Crystals of space group P4/mmm and their degree of spin polarisation near the Fermi level, net spin moment per atom and density of states near the Fermi level

Calculations with r2SCAN+rVV10, carried out in VASP, yielded the degree of spin polarisation near the Fermi level, net spin moment per atom and density of states near the Fermi level of the 9 crystals of space group P4/mmm shown in the table. Prior to these calculations, the structures were relaxed with PBEsol. The mean atomic mass follows from the composition and is therefore not a calculated result.

| crystal | degree of spin polarisation (%) | net moment per atom (μB) | DOS within 0.2 eV of the Fermi level (states/eV per atom) | mean atomic mass (u) |
|---|---|---|---|---|
| Co2NiPt | 60.24 | 1.3 | 0.751 | 93 |
| Ba2NbRuO6 | 71.73 | 0.1 | 0.189 | 56 |
| Sr2VBiO6 | 39.20 | 0.1 | 0.077 | 53 |
| La2AlFeO6 | 53.75 | 0.2 | 0.236 | 46 |
| Fe5Co4Ni | 60.12 | 2.3 | 0.633 | 57 |
| FeNi5PdRe | 11.43 | 0.8 | 0.901 | 80 |
| Sr2MnFeO6 | 64.44 | 0.7 | 0.090 | 38 |
| Hf5Co4Ni | 13.72 | 0.3 | 0.619 | 119 |
| MnCo7 | 67.44 | 2.0 | 0.863 | 58 |

A larger net spin moment per atom is in general accompanied by a higher density of states near the Fermi level. One departure is seen for Fe5Co4Ni, whose net spin moment per atom of 2.3 μB is larger than the 0.8 μB of FeNi5PdRe, while its density of states near the Fermi level of 0.633 states/eV per atom is lower than the 0.901 states/eV per atom of FeNi5PdRe.